## Calculated Debye temperature, elastic constant C13 and elastic constant C12 of crystals that contain potassium

The following table covers 12 crystals that contain potassium. The Debye temperature, elastic constant C13 and elastic constant C12 given there were calculated in MACE with MACE-MPA-0.

```
crystal          structure  elastic Debye temperature (K)  C13 (GPa)  C12 (GPa)
KYTi2O6             P4/mmm                         678.99      115.3        109
KHf2BiO6            P4/mmm                         386.66      103.0         89
KSn2BiO6            P4/mmm                         449.39       87.5         75
KLaGeO4             P4/nmm                         439.01       65.4         72
KNbO3                  R3m                         362.46       44.9         67
KBa3Ru2O9         P6_3/mmc                         311.12       34.2         48
KLi2Ta2Nb2AgO12         R3                         336.73       37.0         27
KC                I4_1/acd                         321.94       21.5         27
KMn2As2             I4/mmm                         255.80       17.9         23
KTiPI                  R3m                         241.14       24.2         18
Rb3K3Bi2             P-6m2                          93.46        4.4         11
K3I2Cl               P-3m1                         151.15        9.5          8
```

There is a general tendency for the Debye temperature to be higher where the elastic constant C12 is higher. An exception can be seen in KBa3Ru2O9, whose elastic constant C12 (48 GPa) is higher than that of KLi2Ta2Nb2AgO12 (27 GPa), while its Debye temperature (311.12 K) is lower than that of KLi2Ta2Nb2AgO12 (336.73 K).